Each row gives one of 7 point defects in crystals that contain yttrium. The columns hold the outward shift of the neighbours, defect formation energy, maximum shift of a host atom and gap between filled and empty levels, as calculated with r2SCAN+D3(BJ) in the unnamed code.

| crystal | crystal structure | defect | mean outward shift of neighbours (Å) | defect formation energy (eV) | max. shift of a host atom (Å) | gap between filled and empty levels (eV) |
|---|---|---|---|---|---|---|
| YAl6GaIn4N12 | P1 | Ga-on-In antisite (site 1 of 4), cell of 24 atoms | -0.148 | -0.905 | 0.159 | 2.22 |
| LaYO3 | R32 | O vacancy (site 1 of 2), cell of 39 atoms | 0.039 | 7.116 | 0.058 | 0.98 |
| BaY2O4 | spinel | O vacancy, cell of 27 atoms | 0.081 | 6.766 | 0.105 | 1.13 |
| La5YO9 | Cm | O vacancy (site 4 of 9), cell of 44 atoms | 0.082 | 6.926 | 0.134 | 0.70 |
| Y3Sc2Al3O12 | Ia-3d | Sc-on-Al antisite, cell of 80 atoms | 0.175 | -0.350 | 0.193 | 5.12 |
| Y2O3 | Ia-3 | Y vacancy (site 1 of 2), cell of 39 atoms | 0.216 | 5.407 | 0.323 | 0.19 |
| YInCdO4 | R3m | In vacancy, cell of 27 atoms | 0.374 | 8.598 | 0.507 | 0.11 |

The outward shift of the neighbours ranges from -0.148 Å for the Ga-on-In antisite in YAl6GaIn4N12 to 0.374 Å for the In vacancy in YInCdO4. Sorting by maximum shift of a host atom roughly sorts by outward shift of the neighbours in the same direction. The match is not exact. Compare the Ga-on-In antisite in YAl6GaIn4N12 with the O vacancy in BaY2O4. The maximum shift of a host atom of the Ga-on-In antisite in YAl6GaIn4N12 is larger, at 0.159 Å versus 0.105 Å. Its outward shift of the neighbours, at -0.148 Å versus 0.081 Å, is smaller all the same. All defects here carry no charge. Atoms are exchanged with the pure elements in computing their energies.